# Calculated surface energy, work function and density of states near the Fermi level for films with (101) faces

We start from a table of 14 films with (101) faces. The columns give the surface energy, work function and density of states near the Fermi level, which were obtained from r2SCAN calculations run in the unnamed code.

| crystal | crystal structure | film | surface energy (J/m²) | work function (eV) | DOS within 0.2 eV of the Fermi level (states/eV per atom) |
|---|---|---|---|---|---|
| Th2Al(101) | I4/mcm | 9.0 Å | 1.28 | 3.19 | 1.1 |
| Nb8Au(101) | I4/mmm | 9.5 Å | 2.49 | 3.61 | 1.1 |
| CoSn2(101) | I4/mcm | 4.1 Å | 0.83 | 4.49 | 0.9 |
| Ti2N(101) | rutile | 10.2 Å | 2.74 | 3.03 | 0.9 |
| Ti2Pd(101) | I4/mmm | 14.7 Å | 2.21 | 3.23 | 0.9 |
| Hf3Si2(101) | P4/mbm | 4.8 Å | 2.46 | 3.74 | 0.8 |
| Zr4AgAu(101) | P4/mmm | 12.5 Å | 1.88 | 3.24 | 0.8 |
| W2B(101) | I4/mcm | 3.6 Å | 3.40 | 4.00 | 0.6 |
| V5S4(101) | I4/m | 5.9 Å | 1.60 | 3.84 | 0.6 |
| Zr2TaGe2(101) | P4/mbm | 9.9 Å | 2.30 | 3.78 | 0.6 |
| TaSn2(101) | I4/mcm | 8.6 Å | 1.07 | 4.36 | 0.5 |
| CoIrSi4(101) | P4/mmm | 6.4 Å | 1.29 | 5.15 | 0.4 |
| WGe2(101) | I4/mmm | 9.2 Å | 1.54 | 4.88 | 0.4 |
| Cu2Ag3(101) | P4/nmm | 11.2 Å | 1.23 | 4.23 | 0.3 |

As a rule, a larger work function tends to come with a lower density of states near the Fermi level in this table, though not in every case. A departure from this is found for CoSn2(101) and Zr2TaGe2(101). Although the work function of CoSn2(101) is larger (4.49 eV versus 3.78 eV), its density of states near the Fermi level is higher (0.9 states/eV per atom versus 0.6 states/eV per atom). The same kind of exception turns up again for Nb8Au(101) and Ti2N(101). Here Nb8Au(101) has the larger work function, 3.61 eV against 3.03 eV for Ti2N(101), yet its density of states near the Fermi level of 1.1 states/eV per atom is higher than the 0.9 states/eV per atom found for Ti2N(101). The largest work function in the table belongs to CoIrSi4(101) (5.15 eV). The smallest belongs to Ti2N(101) (3.03 eV).